### Shear modulus, density and Poisson's ratio computed for crystals that contain zirconium

The shear modulus, density and Poisson's ratio given here for 8 crystals that contain zirconium are results of PET-MAD-S 1.6 calculations carried out with UPET.

| crystal | structure | shear modulus (GPa) | density (g/cm³) | Poisson's ratio |
|---|---|---|---|---|
| ZrHf5C5N | Cm | 170 | 11.7 | 0.19 |
| ZrHfMo2N4 | P2/m | 169 | 9.7 | 0.25 |
| ZrHfMo2N4 | P-6m2 | 151 | 9.8 | 0.22 |
| ZrHfN2 | P4/nmm | 133 | 10.4 | 0.24 |
| ZrAlB4 | Pmmm | 106 | 4.6 | 0.25 |
| Zr3HfSi4C8 | Cm | 52 | 5.4 | 0.36 |
| ZrTaSi2 | Cmmm | 38 | 8.0 | 0.37 |
| Zr2As3S12N | Pm | 11 | 3.0 | 0.29 |

ZrHf5C5N has the highest density of the table, 11.7 g/cm³, and Zr2As3S12N the lowest, 3.0 g/cm³. The density mostly increases along with the shear modulus.

An exception is ZrHfMo2N4 (P2/m): its shear modulus is higher than that of ZrHfN2 (169 GPa against 133 GPa), yet its density is lower (9.7 g/cm³ against 10.4 g/cm³). The 5 crystals that contain hafnium have a mean density of 9.4 g/cm³, the others one of 5.2 g/cm³. Some of these crystals are hypothetical, and calculations of this kind do not show whether all of them can be made.